A look at substitution energy and change in volume per atom across point defects in crystals that contain gold

Below you'll find the substitution energy and change in volume per atom of 14 point defects in crystals that contain gold. Everything was calculated in the unnamed code at the HSE06 level.

| crystal | crystal structure | defect | substitution energy (eV) | change in volume (%) |
|---|---|---|---|---|
| K2AuBr4 | P4/mmm | Rb-doped, cell of 28 atoms | 0.0 | 1.3 |
| LaNiAuSn2 | Cmme | As-doped, cell of 30 atoms | -0.2 | -1.2 |
| Ti3Au | Pm-3n | Ta-doped, cell of 32 atoms | 0.2 | 0.3 |
| Au | fcc | Na-doped, cell of 27 atoms | -0.7 | 0.2 |
| In2Au | antifluorite | Hg-doped, cell of 24 atoms | 0.4 | 0.3 |
| TiAu | P4/nmm | Zn-doped, cell of 32 atoms | 0.3 | -0.5 |
| SrGa2Au2 | Cmme | Hg-doped, cell of 30 atoms | 0.5 | 1.7 |
| Nb3Au2 | I4/mmm | Ag-doped, cell of 25 atoms | 0.7 | 0.0 |
| AgAu3 | I4/mmm | In-doped, cell of 32 atoms | -0.6 | 0.6 |
| AuSnSb | P2_13 | Ge-doped, cell of 24 atoms | 0.5 | -1.1 |
| In3Au4Sn3 | P3m1 | Cu-doped, cell of 30 atoms | 0.5 | -1.1 |
| Ba3Zn2Au2P4 | P-3m1 | Cu-doped, cell of 44 atoms | 0.5 | -0.4 |
| CaAu2Ge2 | I4/mmm | Al-doped, cell of 25 atoms | -0.4 | -0.1 |
| Ta3Au | Pm-3n | W-doped, cell of 32 atoms | 0.6 | -0.4 |

The highest substitution energy in the table belongs to Ag-doped Nb3Au2, at 0.7 eV, and the lowest to Na-doped Au, at -0.7 eV. Between change in volume per atom and substitution energy there's no clear relation in this table. All defects are taken as neutral. Their energies refer to exchanging atoms with the pure elements.